## Minimum direct gap and mean nearest-neighbour distance across crystals with the wurtzite structure, calculated values

I ran PW91 calculations in VASP for 11 crystals with the wurtzite structure and collected their minimum direct gap and mean nearest-neighbour distance in the table below.

```
crystal,minimum direct gap (eV),mean nearest-neighbour distance (Å)
ZnTe,1.096,2.675
InP,0.484,2.577
GaAs,0.164,2.484
ZnSe,1.175,2.483
AlAs,1.699,2.479
ZnS,2.068,2.357
CuCl,0.587,2.331
ZnO,0.747,2.000
GaN,1.727,1.967
AlN,4.097,1.901
BN,8.261,1.567
```

Minimum direct gap and mean nearest-neighbour distance broadly move in opposite directions. Most crystals with a larger minimum direct gap have a smaller mean nearest-neighbour distance. An example against the trend: ZnSe has a larger minimum direct gap than CuCl, 1.175 eV compared with 0.587 eV, and still a larger mean nearest-neighbour distance, 2.483 Å compared with 2.331 Å. Of all entries, ZnTe shows the largest mean nearest-neighbour distance (2.675 Å), while BN shows the smallest mean nearest-neighbour distance (1.567 Å).